# Crystals that contain titanium: net spin moment per atom and formation energy

The table lists the net spin moment per atom and formation energy of 7 crystals that contain titanium, all calculated with PBE in the unnamed code.

| crystal | structure | net moment per atom (μB) | formation energy (eV/atom) |
|---|---|---|---|
| TiFe2Pd | P4mm | 1.081 | −0.230 |
| TiTaNbCo9 | Amm2 | 0.474 | −0.216 |
| Ti4Co3Ni | Im-3m | 0.271 | −0.383 |
| TiVO4 | Pmn2_1 | 0.167 | −2.663 |
| Ba2Ca2TiRuO8 | Amm2 | 0.143 | −2.500 |
| Ti3TaO8 | P2/m | 0.074 | −2.946 |
| TiMoN2 | P3m1 | 0.061 | −0.931 |

Among these crystals, TiMoN2 has the smallest net spin moment per atom, 0.061 μB, and TiFe2Pd the largest, 1.081 μB. On the whole, the formation energy is higher where the net spin moment per atom is larger, although the rule is not strict.

One exception is TiVO4, which has a larger net spin moment per atom than TiMoN2 (0.167 μB against 0.061 μB) but a lower formation energy (−2.663 eV/atom against −0.931 eV/atom). Among the crystals, 3 contain oxygen. Their net spin moment per atom averages 0.128 μB, while that of the others averages 0.472 μB.